Table of gap between filled and empty levels and defect formation energy for point defects in crystals that contain sulfur

For 11 point defects in crystals that contain sulfur we calculated the gap between filled and empty levels and defect formation energy with PBE in VASP, and the results are gathered in the table below.

```
crystal     crystal structure                                                     defect  gap between filled and empty levels (eV)  defect formation energy (eV)
ScGaS3                      –                 Sc-on-Ga antisite, sheet, cell of 35 atoms                                      1.23                          −2.2
In4Se3S3                  R32                         S-on-Se antisite, cell of 30 atoms                                      0.00                          −0.1
Cd7Se2S5                  R3m           Se-on-S antisite (site 1 of 5), cell of 42 atoms                                      0.58                           0.0
CsRbGa2S4                  C2                        Rb-on-Cs antisite, cell of 32 atoms                                      2.89                           0.1
Pb3Se2S                  Immm                           S interstitial, cell of 31 atoms                                      0.43                           1.1
MgCd2Te2S               I-4m2                           H interstitial, cell of 31 atoms                                      0.00                           1.4
CdHgSeS                  P3m1                               Hg vacancy, cell of 35 atoms                                      0.00                           2.0
Ga2SeS                      –                        Se vacancy, sheet, cell of 47 atoms                                      1.63                           2.1
TiSn3Se2S6                 Cm  S-on-Sn antisite (next to 5 S and 1 Se), cell of 24 atoms                                      0.31                           2.4
Zn5TeSeS3                 R3m                  S vacancy (site 3 of 3), cell of 29 atoms                                      0.11                           3.4
Pt4Se7S                     –          Pt vacancy (site 3 of 3), sheet, cell of 23 atoms                                      0.19                           3.4
```

No clear trend links the defect formation energy to the gap between filled and empty levels in the data shown here. If we separate out the 3 crystals that contain gallium, their mean gap between filled and empty levels is 1.92 eV, against 0.20 eV for the remainder of the table. The defects are neutral, and their energies refer to atoms exchanged with the pure elements.